### Calculated values of net spin moment per atom and density of states near the Fermi level for crystals that contain manganese

For 8 crystals that contain manganese, the net spin moment per atom and density of states near the Fermi level were calculated with AM05, using SIESTA 5.4.2. The results are collected in the following table. The crystal structures had been relaxed beforehand with PBEsol. No calculation was needed for the mean atomic mass, which was obtained from the formula of each crystal.

| crystal | net moment per atom (μB) | mean atomic mass (u) | DOS within 0.2 eV of the Fermi level (states/eV per atom) |
|---|---|---|---|
| Ti2V2Mn2FeCo (P4mm) | 0.03 | 53 | 0.7 |
| LaMnSi2 (Cmcm) | 0.45 | 63 | 0.5 |
| ScMn2Sb2 (P-3m1) | 0.00 | 80 | 0.8 |
| Mn5FeSn2 (Amm2) | 1.22 | 71 | 0.9 |
| MnCo2Ni4Pt (Pmm2) | 1.01 | 75 | 1.5 |
| MgMnSb2 (P4/nmm) | 0.00 | 81 | 0.5 |
| MnFePt6 (Fm-3m) | 1.08 | 160 | 0.9 |
| MnFeCo3Ni3 (P4mm) | 1.28 | 58 | 1.3 |

Averaged over the 4 crystals that contain iron, the net spin moment per atom came to 0.90 μB, against 0.36 μB for the remaining crystals. Crystals with a larger net spin moment per atom tended to have a higher density of states near the Fermi level as well. An exception was found in LaMnSi2 and ScMn2Sb2. Although the net spin moment per atom was larger for LaMnSi2 (0.45 μB) than for ScMn2Sb2 (0.00 μB), the density of states near the Fermi level of LaMnSi2 was lower: 0.5 states/eV per atom against 0.8 states/eV per atom.